Using UPET with PET-OMAD-S, we computed the density, volume per atom and lattice thermal conductivity at 300 K of 17 crystals that contain magnesium, and the table reports the results. The mean atomic mass needs no calculation, since it follows from the chemical formula alone.

```
crystal,structure,density (g/cm³),volume per atom (Å³),lattice thermal conductivity at 300 K (W/(m K)),mean atomic mass (u)
MgHgTe2,P3m1,5.865,33.98,1.21,120.0
SrMg2Sb2,P-3m1,4.272,29.52,5.57,76.0
MgSe,wurtzite,3.280,26.15,12.13,51.6
MgCdSeS,P3m1,4.057,25.35,7.94,61.9
MgCdS2,P-4m2,3.534,23.59,9.60,50.2
Ca2MgSe3,P-3m1,4.024,23.48,6.40,56.9
Mg2Zn2TeS3,P3m1,3.635,23.02,4.77,50.4
MgSe2,Pa-3,4.573,22.06,5.28,60.7
MgZn3Se2S2,P3m1,4.255,21.59,10.76,55.3
MgSe,NiAs type,4.221,20.31,4.64,51.6
MgBe3Se4,P-43m,3.999,19.06,27.29,45.9
MgCd3O4,P-4m2,5.884,15.01,10.28,53.2
MgCd2O3,P3m1,5.596,14.70,11.05,49.5
KMgF3,cubic perovskite,3.144,12.72,5.67,24.1
Mg2TiO4,spinel,3.623,10.51,27.25,22.9
MgAl2O4,spinel,3.541,9.53,30.20,20.3
Mg2SiO4,spinel,3.534,9.44,30.32,20.1
```

Of all entries, Mg2SiO4 shows the highest lattice thermal conductivity at 300 K and MgHgTe2 the lowest, at 30.32 W/(m K) and 1.21 W/(m K) respectively. A higher mean atomic mass is mostly accompanied by a lower lattice thermal conductivity at 300 K in this set, though not in every case. An example that departs from the trend is MgSe (wurtzite). Its mean atomic mass of 51.6 u lies above the 24.1 u of KMgF3, yet its lattice thermal conductivity at 300 K is higher: 12.13 W/(m K) against 5.67 W/(m K).